# Films with (010) faces compared by maximum atomic spin moment and density of states near the Fermi level

The table lists the maximum atomic spin moment and density of states near the Fermi level of 9 films with (010) faces. All values were calculated with r2SCAN in the unnamed plane-wave code. PBE was used for the preceding structure relaxation.

```
crystal        crystal structure    film  max. spin moment of an atom (μB)  DOS within 0.2 eV of the Fermi level (states/eV per atom)
Ni2AgAu(010)                C2/m   8.3 Å                              0.88                                                      0.747
TiRuO4(010)                 Cmmm  13.3 Å                              1.13                                                      0.314
Al6CoIr5(010)               Cmmm  19.1 Å                              1.15                                                      0.243
FeB(010)                    Pnma   4.4 Å                              2.18                                                      0.541
MnFe3(010)                  Cmmm   4.0 Å                              2.91                                                      1.326
Mn2WB4(010)                 Immm   4.6 Å                              2.94                                                      0.507
Fe5Co(010)                  Cmmm   8.0 Å                              3.00                                                      0.733
Fe3Co(010)                  Cmmm   8.1 Å                              3.01                                                      0.669
GdScSi2(010)                Amm2   8.3 Å                              7.27                                                      0.618
```

MnFe3(010) has the highest density of states near the Fermi level in the table, at 1.326 states/eV per atom. Al6CoIr5(010) has the lowest, at 0.243 states/eV per atom. These data show no clear trend of density of states near the Fermi level with maximum atomic spin moment. MnFe3(010) and Mn2WB4(010) are close in maximum atomic spin moment: 2.91 μB and 2.94 μB. In density of states near the Fermi level they are far apart: 1.326 states/eV per atom and 0.507 states/eV per atom.